For 6 crystals that contain cobalt, the degree of spin polarisation near the Fermi level, maximum atomic spin moment and density of states near the Fermi level were calculated with optB88-vdW using SIESTA. The values are given below. Prior to these calculations, the geometries were relaxed using another method, PBEsol. The column with the mean atomic mass is derived from the formula, not from the calculated results.

| crystal | structure | degree of spin polarisation (%) | max. spin moment of an atom (μB) | DOS within 0.2 eV of the Fermi level (states/eV per atom) | mean atomic mass (u) |
|---|---|---|---|---|---|
| Co2B | I4/mcm | 49.37 | 0.88 | 1.07 | 42.89 |
| CoNiCu | P3m1 | 67.00 | 1.53 | 1.05 | 60.39 |
| CoPdGe | P4/nmm | 52.20 | 0.43 | 1.00 | 79.33 |
| CoPd | Pmmm | 65.52 | 1.82 | 0.94 | 82.68 |
| Co3Pd3Si2Ge | Pm | 42.20 | 0.96 | 0.80 | 69.43 |
| Al4CoNiPd2 | I4mm | 7.37 | 0.34 | 0.52 | 54.80 |

A higher degree of spin polarisation near the Fermi level mostly goes together with a larger maximum atomic spin moment in this table. A counterexample is given by CoPdGe and Co3Pd3Si2Ge. Although CoPdGe has the higher degree of spin polarisation near the Fermi level (52.20 % against 42.20 %), a smaller maximum atomic spin moment is obtained for it (0.43 μB against 0.96 μB). The lowest degree of spin polarisation near the Fermi level is obtained for Al4CoNiPd2 (7.37 %) and the highest degree of spin polarisation near the Fermi level for CoNiCu (67.00 %).